### Data for crystals that contain calcium: density and mean nearest-neighbour distance

The following table contains calculated values of the density and mean nearest-neighbour distance for 16 crystals that contain calcium. The calculations were carried out in UPET 0.3.1 with PET-OMAD-S. The mean atomic mass in the table is not a result of the calculations but follows from the formula.

| crystal | mean atomic mass (u) | density (g/cm³) | mean nearest-neighbour distance (Å) |
|---|---|---|---|
| Ca3SnS (Pm-3m) | 54 | 3.1 | 2.84 |
| CaSn3 (Cu3Au type) | 99 | 6.4 | 3.31 |
| Ca2SeO (P4/mmm) | 44 | 3.6 | 2.72 |
| Ca2Li2SbAs (Pmm2) | 48 | 3.5 | 2.71 |
| SrCaF4 (R-3m) | 34 | 3.9 | 2.37 |
| Ca2HN (P-3m1) | 24 | 2.5 | 2.44 |
| Sr3Ca4La (Im-3m) | 70 | 2.7 | 3.82 |
| CaIr2 (cubic Laves) | 142 | 13.5 | 2.80 |
| Ca2AgAu (Heusler) | 96 | 6.9 | 3.12 |
| Ca3PbS4 (Pm-3m) | 57 | 4.0 | 2.86 |
| Ca2BrCl3 (P-6m2) | 44 | 2.2 | 2.66 |
| CaMg14Zr (P-6m2) | 29 | 2.1 | 3.13 |
| CaSe (P6_3/mmc) | 60 | 3.2 | 2.87 |
| Ca3BiAs (Pm-3m) | 81 | 4.1 | 2.96 |
| BaCa2BiN (P4/mmm) | 88 | 5.5 | 2.73 |
| Sr6Ca3La5 (Pm) | 96 | 3.8 | 3.66 |

As a rule, the crystals with the higher mean atomic mass are also those with the higher density. An exception is found in Sr3Ca4La and SrCaF4: Sr3Ca4La has the higher mean atomic mass of the two (70 u against 34 u), yet its density is lower than that of SrCaF4 (2.7 g/cm³ against 3.9 g/cm³). Despite its heavier atoms, Sr3Ca4La is less dense than SrCaF4. Each atom of Sr3Ca4La occupies more room (43.079 Å³ against 14.573 Å³), and because density equals mean atomic mass over volume per atom, this accounts for the difference. The highest density in the table is found for CaIr2 (13.5 g/cm³), the lowest for CaMg14Zr (2.1 g/cm³).